# Results for crystals that contain hydrogen: density and volume per atom

Here are 19 crystals that contain hydrogen with their density and volume per atom, calculated with r2SCAN+rVV10 using VASP. Keep in mind that the mean atomic mass comes from the formula, not from the calculations.

```
crystal          density (g/cm³)  volume per atom (Å³)  mean atomic mass (u)
Ta2H (C222)                15.61                 12.87                120.97
CsH (CsCl type)             4.18                 26.63                 66.96
K2AuH3 (P-3m1)              4.61                 16.71                 46.37
YbH3 (Fm-3m)                9.16                  7.98                 44.02
HBr (Cmc2_1)                3.13                 21.47                 40.46
BaTeH6 (Fm-3m)              2.41                 23.31                 33.87
BaTeH6 (P4/mmm)             4.84                 11.63                 33.87
InSbH6 (Amm2)               3.06                 16.46                 30.33
GaCdH5 (P4/mmm)             5.28                  8.41                 26.74
PH4Br (F-43m)               3.06                 10.41                 19.15
NaH (rock salt)             1.48                 13.49                 12.00
LiHF2 (R-3m)                2.39                  7.98                 11.49
ScAlH6 (R-3m)               2.20                  7.35                  9.75
ScAlH6 (R-3)                2.24                  7.22                  9.75
ScAlH6 (P4/mmm)             2.53                  6.39                  9.75
CaSiH6 (Amm2)               1.91                  8.08                  9.28
CaSiH6 (P4/mmm)             2.17                  7.10                  9.28
LiH (rock salt)             0.83                  7.92                  3.97
H4C (I-42m)                 0.61                  8.67                  3.21
```

Where the mean atomic mass is higher, the volume per atom tends to be larger too. YbH3 and NaH go the other way. The mean atomic mass is 44.02 u for YbH3 and 12.00 u for NaH, so higher for YbH3, but the volume per atom of YbH3 is smaller, 7.98 Å³ against 13.49 Å³.